**Density of states near the Fermi level and density of crystals that contain aluminium: calculated values**

Calculated values of the density of states near the Fermi level and density are reported here for 11 crystals that contain aluminium. All calculations were carried out in VASP at the PBEsol level.

```
crystal                DOS within 0.2 eV of the Fermi level (states/eV per atom)  density (g/cm³)
ZnAl3Ni4 (P4/mmm)                                                           0.47             6.77
TaAl2Pt (I4/mmm)                                                            0.56            11.53
AlGa3SbP5 (R3m)                                                             0.34             3.90
Hf3Al5 (Pmmm)                                                               0.48             7.90
Hf2AlB2 (Cmmm)                                                              0.27            10.40
AlAuTe2 (R3m)                                                               0.21             6.59
Al6Ni (I4/mmm)                                                              0.37             3.50
TiAlMo (half-Heusler)                                                       1.41             5.14
AlC2N (Pmm2)                                                                0.10             3.31
TiCr3Al2C2 (P3m1)                                                           0.59             5.13
AlCu2Rh (P4/mmm)                                                            0.24             8.58
```

The lowest density was calculated for AlC2N and the highest for TaAl2Pt, with values of 3.31 g/cm³ and 11.53 g/cm³ respectively. The values show no evident connection between the density of states near the Fermi level and the density.